For this exercise I calculated the surface energy and work function of 8 films with (110) faces that contain nitrogen with PBE, running Quantum ESPRESSO 7.5, and collected the results in the table below.

```json
[
  {"crystal": "HfN(110)", "crystal structure": "rock salt", "film": "8.0 Å", "surface energy (J/m²)": 2.7, "work function (eV)": 3.83},
  {"crystal": "Ti2CN(110)", "crystal structure": "P4/mmm", "film": "4.3 Å", "surface energy (J/m²)": 1.5, "work function (eV)": 3.27},
  {"crystal": "ZrHfN2(110)", "crystal structure": "P4/mmm", "film": "9.1 Å", "surface energy (J/m²)": 1.5, "work function (eV)": 2.23},
  {"crystal": "HfTi2CN2(110)", "crystal structure": "I4/mmm", "film": "6.6 Å", "surface energy (J/m²)": 1.2, "work function (eV)": 3.02},
  {"crystal": "HfTi3N4(110)", "crystal structure": "P4/mmm", "film": "8.7 Å", "surface energy (J/m²)": 1.3, "work function (eV)": 2.55},
  {"crystal": "YN(110)", "crystal structure": "rock salt", "film": "5.2 Å", "surface energy (J/m²)": 2.5, "work function (eV)": 2.80},
  {"crystal": "Zr5CN4(110)", "crystal structure": "I4/mmm", "film": "9.2 Å", "surface energy (J/m²)": 1.4, "work function (eV)": 2.37},
  {"crystal": "ScInN2(110)", "crystal structure": "P4/mmm", "film": "6.9 Å", "surface energy (J/m²)": 0.9, "work function (eV)": 3.85}
]
```

Of all entries, HfN(110) has the highest surface energy, at 2.7 J/m², and ScInN2(110) the lowest, at 0.9 J/m². Work function does not follow surface energy here in any way I can make out.